### Table of bulk modulus, elastic constant C11 and shear modulus for crystals of the CsCl type

This table contains calculated values of bulk modulus, elastic constant C11 and shear modulus for 10 crystals of the CsCl type. The calculations used PET-OMAD-S and were carried out in UPET.

```
crystal  bulk modulus (GPa)  C11 (GPa)  shear modulus (GPa)
SrCa                   14.2       18.2                  8.7
LiAg                   48.0       51.9                 14.5
LiHg                   37.8       45.5                 16.7
MgSc                   47.0       56.0                 23.1
ZnCu                  122.6      125.8                 31.1
GaPd                  145.1      166.3                 32.0
InPd                  126.5      149.7                 35.7
AlPd                  153.5      190.7                 53.4
BeNi                  178.0      236.6                 86.4
TiFe                  185.7      341.5                 88.8
```

Crystals with a higher elastic constant C11 mostly have a higher bulk modulus as well. The tendency does not hold for MgSc compared with LiAg. Although the elastic constant C11 of MgSc is higher (56.0 GPa against 51.9 GPa), its bulk modulus, 47.0 GPa, is lower than the 48.0 GPa of LiAg.